For 7 sheets that contain molybdenum, the table lists the layer spacing and band gap as computed with optB88-vdW. I ran all calculations in CP2K.

| crystal | form | layer spacing (Å) | band gap (eV) |
|---|---|---|---|
| MoTeS | parallel, S over a hollow | 6.710 | 0.00 |
| ReMoS4 | 2 layers | 6.201 | 0.00 |
| WMoBr4O4 | 2 layers | 8.524 | 0.69 |
| MoTe2 | 3 layers | 7.236 | 0.83 |
| Mo2SeS3 | 2 layers | 6.256 | 1.03 |
| MoS2 | 2 layers | 6.239 | 1.19 |
| WMoSe4 | 2 layers | 6.668 | 1.25 |

Within this table, the layer spacing and the band gap appear to be unrelated. I find a similar layer spacing for ReMoS4 and MoS2, 6.201 Å against 6.239 Å, while the band gap separates them clearly, 0.00 eV against 1.19 eV.